# Results for the outward shift of the neighbours, maximum gap near the Fermi level and maximum shift of a host atom of point defects in crystals that contain germanium

For 16 point defects in crystals that contain germanium, the outward shift of the neighbours, maximum gap near the Fermi level and maximum shift of a host atom were computed at the PBEsol level with GPAW 26.7.0. The values are given in the table.

```
crystal	crystal structure	defect	mean outward shift of neighbours (Å)	max. gap near the Fermi level (eV)	max. shift of a host atom (Å)
Si3Ge2	Imm2	Ge-on-Si antisite (site 4 of 6), cell of 30 atoms	0.038	0.3	0.039
Si5Ge3	Cm	Ge-on-Si antisite (site 1 of 5), cell of 32 atoms	0.040	0.4	0.040
Ge6TeSe2S3	P3m1	Te-on-Se antisite (site 1 of 2), cell of 36 atoms	0.087	0.2	0.130
Ge3Sn3TeSe5	P3m1	Ge-on-Sn antisite (site 2 of 3), cell of 36 atoms	-0.103	0.2	0.130
SiGe5N8	Pm	N vacancy (site 6 of 8), cell of 27 atoms	-0.108	1.1	0.145
SiGeO4	P2_1	Si-on-Ge antisite, cell of 24 atoms	-0.127	4.2	0.149
K2GeF6	P-3m1	K vacancy, cell of 26 atoms	0.048	6.1	0.184
Si5Ge7Sn2	Imm2	Si-on-Sn antisite, cell of 28 atoms	-0.169	0.3	0.190
ScGeBiTe4	–	Bi-on-Sc antisite, sheet, cell of 28 atoms	0.156	0.9	0.275
Ti3GeO8	Cm	O vacancy (site 4 of 8), cell of 35 atoms	0.058	1.4	0.463
Si2GeO6	C2	Si vacancy, cell of 35 atoms	-0.103	2.7	0.502
GeO2	P3_221	Ge vacancy, cell of 26 atoms	-0.225	1.5	0.647
GeH	–	H vacancy, sheet, cell of 35 atoms	-0.808	1.2	0.808
Si7Ge	R3m	Si vacancy (site 4 of 7), cell of 31 atoms	0.178	0.3	0.835
GeSe	R3m	Se vacancy, cell of 31 atoms	-0.199	0.3	0.835
GeSnSe4	I-4	Sn vacancy, +0.8% biaxial strain in the (001) plane, cell of 29 atoms	-0.540	0.7	1.623
```

For the 4 crystals that contain oxygen, the mean maximum gap near the Fermi level came to 2.5 eV. For the remaining crystals it came to 1.0 eV. No clear relation between the maximum shift of a host atom and the maximum gap near the Fermi level was found in this table.